Crystals that contain lead: maximum zone-centre phonon frequency without LO shift and mean nearest-neighbour distance

Calculations with revTPSS in VASP 6.6.1 gave the maximum zone-centre phonon frequency without LO shift and mean nearest-neighbour distance of 6 crystals that contain lead. The table shows the results. The mean atomic mass is set by the formula of each crystal. The calculations do not affect it.

```
crystal,structure,mean atomic mass (u),"max. phonon at Γ, no LO shift (cm⁻¹)",mean nearest-neighbour distance (Å)
GePb,zinc blende,140,179,2.76
SnPbTeS,P4/mmm,121,105,3.07
PbS,rock salt,120,77,2.97
BaPbO3,cubic perovskite,79,592,2.34
Ba2ZrPbO6,Fm-3m,67,750,2.28
PbTiO3,cubic perovskite,61,534,2.14
```

The maximum zone-centre phonon frequency without LO shift ranges from 77 cm⁻¹ for PbS to 750 cm⁻¹ for Ba2ZrPbO6. Crystals with a larger mean nearest-neighbour distance mostly have a lower maximum zone-centre phonon frequency without LO shift. SnPbTeS and PbS go against this trend. SnPbTeS has the larger mean nearest-neighbour distance of the two, 3.07 Å against 2.97 Å. Yet its maximum zone-centre phonon frequency without LO shift is higher: 105 cm⁻¹ against 77 cm⁻¹.